### Results for crystals of space group Cm: volume per atom and density

The following table holds results for 18 crystals of space group Cm, namely their volume per atom and density. These were computed with PET-OMat-S in UPET. No calculation is involved in the mean atomic mass, which is obtained from the formula.

| crystal | mean atomic mass (u) | volume per atom (Å³) | density (g/cm³) |
|---|---|---|---|
| Mg4Te3Se | 70 | 32.50 | 3.570 |
| Ga5BiSb4 | 104 | 30.73 | 5.644 |
| ZrSeS | 67 | 25.27 | 4.430 |
| Ge3Sn2Se4S | 80 | 25.21 | 5.291 |
| Si3Ge5Sn2 | 68 | 24.83 | 4.580 |
| AlGa3As3P | 61 | 22.98 | 4.443 |
| AlGa3As2P2 | 56 | 22.23 | 4.183 |
| Y2Sc3InP6 | 51 | 20.64 | 4.111 |
| Si3Ge3SnC | 54 | 19.97 | 4.499 |
| Pd6Pt2SiGe7 | 98 | 16.52 | 9.835 |
| CoPt3Si4 | 95 | 14.40 | 10.901 |
| Al5CoCu | 37 | 14.31 | 4.267 |
| TaVMoO8 | 41 | 13.75 | 5.003 |
| Al3NiRu3 | 63 | 13.33 | 7.882 |
| YSc3GaN5 | 36 | 11.96 | 5.048 |
| YScAlN3 | 34 | 11.83 | 4.747 |
| Co2Ni3Cu2 | 60 | 11.07 | 9.024 |
| Al3GaInBN6 | 30 | 10.80 | 4.618 |

Looking at the volume per atom column, Mg4Te3Se comes out on top with 32.50 Å³ and Al3GaInBN6 at the bottom with 10.80 Å³. The mean atomic mass mostly follows the volume per atom, so that a larger volume per atom tends to come with a higher mean atomic mass. This does not hold for ZrSeS and Pd6Pt2SiGe7. Although ZrSeS has the larger volume per atom of the two (25.27 Å³ against 16.52 Å³), its mean atomic mass is lower, at 67 u against 98 u. The calculations describe the crystals as given, but they do not establish that all of them can be made. Some have so far existed only on paper.